## A comparison of bulk modulus, Young's modulus and volume per atom among crystals of three elements

The table below lists the bulk modulus, Young's modulus and volume per atom of 9 crystals of three elements, all calculated with PET-OMat-S in UPET.

```
crystal   structure  bulk modulus (GPa)  Young's modulus (GPa)  volume per atom (Å³)
Zn8TeSe7        R3m                53.7                   68.5                 24.35
Al8As7P        Pmm2                69.1                  101.4                 23.19
LaRhSn3        I4mm                74.1                   57.6                 25.61
La4SeS3       Pm-3m                78.5                   80.0                 26.16
FeCo2Pd        Pmmm               147.2                  139.0                 12.33
Ta2PtO6    P4_2/mnm               183.2                  172.0                 12.51
Co5Pd3N2     I4/mmm               187.0                  195.5                 11.54
Hf3MoN2          Cc               202.3                  266.1                 14.43
Nb3CN2         Immm               277.5                  368.3                 11.27
```

Sorting the crystals by bulk modulus reveals a general tendency for the Young's modulus to be higher where the bulk modulus is higher. The trend does not hold for every pair. For LaRhSn3 the bulk modulus is 74.1 GPa, higher than the 53.7 GPa of Zn8TeSe7, but the Young's modulus of LaRhSn3 is 57.6 GPa, which is lower than the 68.5 GPa found for Zn8TeSe7. Separating the table into the 3 crystals that contain nitrogen and the rest gives mean values of the Young's modulus of 276.6 GPa and 103.1 GPa respectively.